Calculations with PBE in VASP 6.6.1 give the ionisation energy, surface energy relative to the bulk and H2 and electron affinity shown here. The set holds 7 films that contain tin.

```
crystal         crystal structure              film  ionisation energy (eV)  surface energy against bulk and H2 (J/m²)  electron affinity (eV)
Ge3Sn2(100)                  C2/m  12.5 Å, H-capped                    4.51                                       0.42                    4.30
SiGe2Sn(100)                 C2/m  20.5 Å, H-capped                    4.29                                       0.28                    4.26
GeSn(010)                    Imm2   6.6 Å, H-capped                    4.62                                       0.40                    3.83
Si2Sn(010)                   Imm2   6.2 Å, H-capped                    4.84                                       0.29                    3.75
SiGeSn2(11-20)                R3m   6.5 Å, H-capped                    4.70                                       0.34                    3.63
SiGe3Sn2(010)                  Cm   4.3 Å, H-capped                    4.97                                       0.31                    3.30
Si2GeSn(11-20)               P3m1   6.2 Å, H-capped                    5.09                                       0.19                    3.12
```

Ionisation energy and electron affinity tend to move in opposite directions. Where the ionisation energy is higher, the electron affinity is mostly smaller. Take Ge3Sn2(100) and SiGe2Sn(100). Ge3Sn2(100) has the higher ionisation energy, 4.51 eV against 4.29 eV. But its electron affinity is larger, 4.30 eV against 4.26 eV. Si2GeSn(11-20) has the highest ionisation energy in the table, at 5.09 eV. SiGe2Sn(100) has the lowest ionisation energy, at 4.29 eV.